Point defects in crystals that contain arsenic, with calculated maximum gap near the Fermi level and distance to the site's neighbours

The data cover 9 point defects in crystals that contain arsenic. Their maximum gap near the Fermi level and distance to the site's neighbours were computed in VASP 6.6.1 at the PBE level.

```json
[
  {"crystal": "Al2AsP", "crystal structure": "Pm", "defect": "8.33% S", "max. gap near the Fermi level (eV)": 1.3, "mean distance to neighbours (Å)": 2.4814},
  {"crystal": "AlAs", "crystal structure": "wurtzite", "defect": "Sn-doped, cell of 36 atoms", "max. gap near the Fermi level (eV)": 1.1, "mean distance to neighbours (Å)": 2.6305},
  {"crystal": "Al5AsP4", "crystal structure": "R3m", "defect": "6.67% Ge", "max. gap near the Fermi level (eV)": 1.0, "mean distance to neighbours (Å)": 2.4452},
  {"crystal": "CaMgAsBr", "crystal structure": "Pmm2", "defect": "S-doped, cell of 32 atoms", "max. gap near the Fermi level (eV)": 0.9, "mean distance to neighbours (Å)": 2.6263},
  {"crystal": "KMgAs", "crystal structure": "P4/nmm", "defect": "Cu-doped, cell of 24 atoms", "max. gap near the Fermi level (eV)": 0.9, "mean distance to neighbours (Å)": 2.6748},
  {"crystal": "Al2Ga3As2P3", "crystal structure": "Cm", "defect": "16.7% Hg", "max. gap near the Fermi level (eV)": 0.8, "mean distance to neighbours (Å)": 2.6114},
  {"crystal": "Al4In3As2P5", "crystal structure": "Cm", "defect": "Ge-doped, cell of 28 atoms", "max. gap near the Fermi level (eV)": 0.6, "mean distance to neighbours (Å)": 2.5756},
  {"crystal": "ZnAs", "crystal structure": "Pbca", "defect": "6.25% Ga", "max. gap near the Fermi level (eV)": 0.2, "mean distance to neighbours (Å)": 2.6461},
  {"crystal": "Al3In3SbAs5", "crystal structure": "Cm", "defect": "16.7% Zn", "max. gap near the Fermi level (eV)": 0.2, "mean distance to neighbours (Å)": 2.5106}
]
```

No clear link between the maximum gap near the Fermi level and the distance to the site's neighbours appears in these data. Among these crystals, the distance to the site's neighbours is largest for Cu-doped KMgAs (2.6748 Å). It is smallest for Al5AsP4 with 6.67% Ge (2.4452 Å). The 6 crystals that contain aluminium have a mean distance to the site's neighbours of 2.5425 Å. The other crystals have a mean of 2.6491 Å.